Here we have 14 point defects in crystals that contain selenium. Their distance to the site's neighbours, change in volume per atom and maximum gap near the Fermi level were computed with GFN1-xTB, using tblite.

| crystal | crystal structure | defect | mean distance to neighbours (Å) | change in volume (%) | max. gap near the Fermi level (eV) |
|---|---|---|---|---|---|
| W3MoSe2S6 | Pm | P-doped, cell of 24 atoms | 2.491 | -1.8 | 0.910 |
| WMo3Se4S4 | R3m | Sb-doped, cell of 24 atoms | 2.838 | -2.4 | 0.903 |
| MoSeS | P-3m1 | As-doped, cell of 24 atoms | 2.615 | -3.5 | 0.861 |
| WMoSeS3 | Pm | P-doped, cell of 24 atoms | 2.504 | -2.1 | 0.826 |
| WSeS | P3m1 | 8.33% As | 2.523 | -2.0 | 0.820 |
| MoSe2 | P6_3/mmc | 12.5% Nb, +3% biaxial strain in the (0001) plane | 2.547 | -1.8 | 0.813 |
| W2Se3S | Cm | 25% Nb | 2.502 | -2.8 | 0.758 |
| WMoSe2S2 | P3m1 | Cr-doped, cell of 24 atoms | 2.400 | -1.8 | 0.711 |
| W2Mo2Se3S5 | Cm | Cr-doped, cell of 24 atoms | 2.366 | -2.7 | 0.638 |
| WMoSe4 | Pmma | P-doped, cell of 24 atoms | 2.469 | -1.6 | 0.607 |
| WSe2 | P6_3/mmc | V-doped, −4.5% biaxial strain in the (0001) plane, cell of 24 atoms | 2.418 | -1.4 | 0.575 |
| W3MoSe4S4 | Cm | As-doped, cell of 24 atoms | 2.543 | -3.1 | 0.539 |
| ZrSe2 | CdI2 type | Cl-doped, +0.75% biaxial strain in the (0001) plane, cell of 27 atoms | 2.744 | 0.2 | 0.364 |
| ZrSeS | Imma | P-doped, cell of 24 atoms | 2.564 | -1.1 | 0.257 |

- The distance to the site's neighbours runs from 2.366 Å for Cr-doped W2Mo2Se3S5 up to 2.838 Å for Sb-doped WMo3Se4S4.
- For these crystals, the maximum gap near the Fermi level does not follow the distance to the site's neighbours in any consistent way.
- The distance to the site's neighbours hardly separates MoSe2 with 12.5% Nb (2.547 Å) from P-doped ZrSeS (2.564 Å), while the maximum gap near the Fermi level does: 0.813 eV for MoSe2 with 12.5% Nb, 0.257 eV for P-doped ZrSeS.
- The 10 crystals that contain tungsten have a mean distance to the site's neighbours of 2.505 Å, and the others one of 2.618 Å.